Table of density, minimum optical phonon frequency and maximum zone-centre phonon frequency without LO shift for crystals of space group P-6m2

I ran PBE calculations in GPAW for 12 crystals of space group P-6m2, and the table gives their density, minimum optical phonon frequency and maximum zone-centre phonon frequency without LO shift.

```
crystal	density (g/cm³)	min. optical phonon at Γ (cm⁻¹)	max. phonon at Γ, no LO shift (cm⁻¹)
Co3Pd	9.6	84.6	275.6
TaNbP2	8.7	183.0	393.3
NaCuHg	7.3	63.8	152.0
TiMoN2	7.3	166.5	577.2
Ge3Sn	5.2	35.8	266.4
La2Se2S	4.4	-52.6	305.1
SiSn	4.4	45.8	426.4
SrCaO2	4.2	135.6	480.1
La2Be3P4	3.5	35.3	699.1
Na4IN	2.5	-149.6	285.2
Na4BrN	2.2	-138.4	287.6
Na4NCl	1.8	-132.4	308.8
```

At the top of the density range is Co3Pd with 9.6 g/cm³, and at the bottom is Na4NCl with 1.8 g/cm³. The density and the minimum optical phonon frequency tend to move together in this set: crystals with a higher density usually have a higher minimum optical phonon frequency. The tendency does not hold for Ge3Sn and SrCaO2. With 5.2 g/cm³ against 4.2 g/cm³, Ge3Sn has the higher density, but its minimum optical phonon frequency, 35.8 cm⁻¹, is lower than that of SrCaO2, 135.6 cm⁻¹. The 4 crystals that contain sodium have a mean density of 3.5 g/cm³, the others a mean of 5.9 g/cm³.

Densities from PBE are usually slightly too low, because the volumes are slightly larger than measured. Negative values in the table below stand for imaginary frequencies. Where one appears, the structure is not stable in the form given.